The rows hold 10 crystals that contain molybdenum. Their Fermi velocity and density of states near the Fermi level are calculated values, obtained with LDA in SIESTA 5.4.2. PBEsol was used for the relaxation that preceded these calculations. Unlike the other values, mean atomic mass is taken directly from the formula.

| crystal | structure | mean atomic mass (u) | mean Fermi velocity (×10⁵ m/s) | DOS within 0.2 eV of the Fermi level (states/eV per atom) |
|---|---|---|---|---|
| MnMo | Cmmm | 75 | 4.05 | 1.08 |
| Ni2CuMo | Heusler | 69 | 2.01 | 1.06 |
| MoN | WC type | 55 | 6.37 | 0.53 |
| NbMoAs2 | P-6m2 | 85 | 3.74 | 0.70 |
| MoN | NiAs type | 55 | 6.98 | 0.47 |
| WMoN2 | Imm2 | 77 | 5.93 | 0.51 |
| AlMoN2 | R-3m | 38 | 6.24 | 0.29 |
| AlIrMo2 | P4/mmm | 103 | 2.77 | 0.72 |
| CoRu2Mo | P-6m2 | 89 | 3.52 | 1.17 |
| VMoN2 | R-3m | 44 | 4.17 | 0.80 |

MoN (NiAs type) has the highest Fermi velocity in the table, 6.98 ×10⁵ m/s. Ni2CuMo has the lowest Fermi velocity, 2.01 ×10⁵ m/s. Fermi velocity and density of states near the Fermi level run in opposite directions, as a rule. A higher Fermi velocity mostly comes with a lower density of states near the Fermi level. Compare MnMo with AlIrMo2. The Fermi velocity is 4.05 ×10⁵ m/s for MnMo and 2.77 ×10⁵ m/s for AlIrMo2. The density of states near the Fermi level is 1.08 states/eV per atom and 0.72 states/eV per atom. So MnMo has the higher Fermi velocity and yet the higher density of states near the Fermi level.